Work function, surface energy and band gap of films that contain aluminium

Calculated values of work function, surface energy and band gap for 19 films that contain aluminium follow. Method: PBE. Program: Quantum ESPRESSO.

| crystal | crystal structure | film | work function (eV) | surface energy (J/m²) | band gap (eV) |
|---|---|---|---|---|---|
| Al2CoCu(110) | Cmme | 8.5 Å | 4.7 | 1.524 | 0.00 |
| VAlCoCu(110) | P4mm | 3.9 Å | 4.6 | 1.810 | 0.00 |
| AlNi2Sb(100) | Pmn2_1 | 7.7 Å | 4.5 | 1.188 | 0.00 |
| Al4Ni3(001) | C2/m | 9.1 Å | 4.4 | 1.396 | 0.00 |
| Al4CoRu(11-20) | R-3m | 8.1 Å | 4.4 | 1.471 | 0.00 |
| Al5Co2(100) | C2/m | 4.2 Å | 4.4 | 1.727 | 0.00 |
| AlCuAg(11-20) | R3m | 7.2 Å | 4.4 | 0.922 | 0.00 |
| Al4CoRh(11-20) | R-3m | 4.1 Å | 4.3 | 1.460 | 0.00 |
| AlAu(100) | P2_1/m | 19.1 Å | 4.3 | 1.116 | 0.00 |
| ZrAl3(100) | I4/mmm | 8.0 Å | 4.2 | 1.693 | 0.00 |
| AlCo(10-10) | R-3m | 5.5 Å | 4.2 | 1.697 | 0.00 |
| Al3InCu2(110) | Fmm2 | 8.8 Å | 4.2 | 0.838 | 0.00 |
| ZnAl4Cu(100) | I422 | 9.3 Å | 4.1 | 0.987 | 0.00 |
| TiNbAl4(010) | Amm2 | 3.9 Å | 4.1 | 1.921 | 0.00 |
| TiAl(110) | P4/mmm | 17.9 Å | 4.0 | 1.646 | 0.00 |
| Zr3Al(111) | Cu3Au type | 5.1 Å | 4.0 | 1.675 | 0.00 |
| ZrAlN2(10-10) | P-3m1 | 7.8 Å | 3.9 | 1.736 | 0.00 |
| TaAl(11-20) | R-3m | 8.8 Å | 3.8 | 1.912 | 0.00 |
| MgAl(11-20) | R-3m | 9.1 Å | 3.5 | 0.723 | 0.00 |

Across these crystals, work function and surface energy vary without a clear connection.